### Table of crystals of space group P-6m2 that contain tin: formation energy, mean nearest-neighbour distance and density of states near the Fermi level

Calculated formation energy, mean nearest-neighbour distance and density of states near the Fermi level are given for 8 crystals of space group P-6m2 that contain tin. The calculations were done with PBE in CP2K.

| crystal | formation energy (eV/atom) | mean nearest-neighbour distance (Å) | DOS within 0.2 eV of the Fermi level (states/eV per atom) |
|---|---|---|---|
| SrSnP | -0.4639 | 3.013 | 0.5 |
| Zr4AlSn | -0.4116 | 2.911 | 0.8 |
| AgAuSn2 | -0.0496 | 2.871 | 0.4 |
| AuPd2Sn | -0.1314 | 2.767 | 0.4 |
| CuAuSn2 | -0.0639 | 2.703 | 0.4 |
| CuAu2Sn | 0.0593 | 2.701 | 0.4 |
| CuPd2Sn | -0.0793 | 2.661 | 0.4 |
| Cd3Sn3B2C2 | 0.9929 | 2.357 | 0.3 |

When the crystals are compared, a higher density of states near the Fermi level is usually matched by a larger mean nearest-neighbour distance. Zr4AlSn is an exception. Its density of states near the Fermi level is higher than that of SrSnP (0.8 states/eV per atom against 0.5 states/eV per atom). Yet its mean nearest-neighbour distance, 2.911 Å, is smaller than that of SrSnP, 3.013 Å. The mean nearest-neighbour distance ranges from 2.357 Å for Cd3Sn3B2C2 to 3.013 Å for SrSnP.